The following table contains calculated values of density and volume per atom for 11 crystals of space group Amm2 that contain indium. The calculations were carried out in VASP with PBE. Unlike the other values, the mean atomic mass is not a calculated result. It is taken from the formula.

| crystal | mean atomic mass (u) | density (g/cm³) | volume per atom (Å³) |
|---|---|---|---|
| InCu2 | 80.6 | 8.4 | 15.870 |
| InAu2 | 169.6 | 13.9 | 20.192 |
| Ga2In2SbAs3 | 89.5 | 5.3 | 28.256 |
| InAg2 | 110.2 | 9.2 | 19.846 |
| In4SbP3 | 84.2 | 4.9 | 28.826 |
| In4AsN3 | 72.0 | 6.3 | 19.080 |
| Al2In2AsP3 | 56.4 | 3.9 | 24.122 |
| GaIn3As4 | 89.2 | 5.3 | 28.151 |
| Ga3InN4 | 47.5 | 6.2 | 12.816 |
| MgIn | 69.6 | 4.7 | 24.387 |
| Al3InN4 | 31.5 | 4.4 | 11.902 |

When the crystals are compared in pairs, the one with the higher density usually also has the higher mean atomic mass. An exception to this tendency is formed by InCu2 and Ga2In2SbAs3. The density of InCu2 is higher (8.4 g/cm³ against 5.3 g/cm³), yet its mean atomic mass (80.6 u) is lower than that of Ga2In2SbAs3 (89.5 u). Why is Ga2In2SbAs3 less dense than InCu2 when its atoms are heavier? The atoms of Ga2In2SbAs3 take up more room (28.256 Å³ compared with 15.870 Å³), and this outweighs the greater mass. A further exception is found for Ga3InN4 and In4SbP3. The higher density is held by Ga3InN4 (6.2 g/cm³ against 4.9 g/cm³), yet its mean atomic mass is lower: 47.5 u compared with 84.2 u for In4SbP3. Although the atoms of In4SbP3 are heavier, it is the less dense of the two. This is explained by the room they take up: the volume per atom is 28.826 Å³ for In4SbP3, compared with 12.816 Å³ for Ga3InN4. The series InCu2 8.4 g/cm³, InAg2 9.2 g/cm³, InAu2 13.9 g/cm³ shows what happens when one element is moved down its group of the periodic table: the density increases at every step.